The table below lists the distance to the site's neighbours, maximum gap near the Fermi level and change in volume per atom of 7 point defects in crystals that contain zinc, which I calculated with r2SCAN in GPAW.

```
crystal,crystal structure,defect,mean distance to neighbours (Å),max. gap near the Fermi level (eV),change in volume (%)
ZnCdTe2,R3m,25% Al,2.71,1.192,-0.2
Zn5Cd3S8,P3m1,12.5% Cl,2.65,0.756,4.1
Zn2TeSe,R3m,"Bi-doped, cell of 28 atoms",2.64,1.100,1.9
ZnS,P3m1,4.17% Cl,2.54,2.368,1.7
ZnTe,P6_422,8.33% As,2.44,0.936,-2.1
MgZnCd2Se4,Amm2,"Al-doped, cell of 32 atoms",2.43,1.487,0.4
ZnO,wurtzite,25% N,1.96,0.689,-0.7
```

ZnS with 4.17% Cl has the largest maximum gap near the Fermi level in the table, at 2.368 eV, while the smallest maximum gap near the Fermi level, 0.689 eV, belongs to ZnO with 25% N. I could not identify a clear trend linking the maximum gaps near the Fermi level to the distances to the site's neighbours in this set.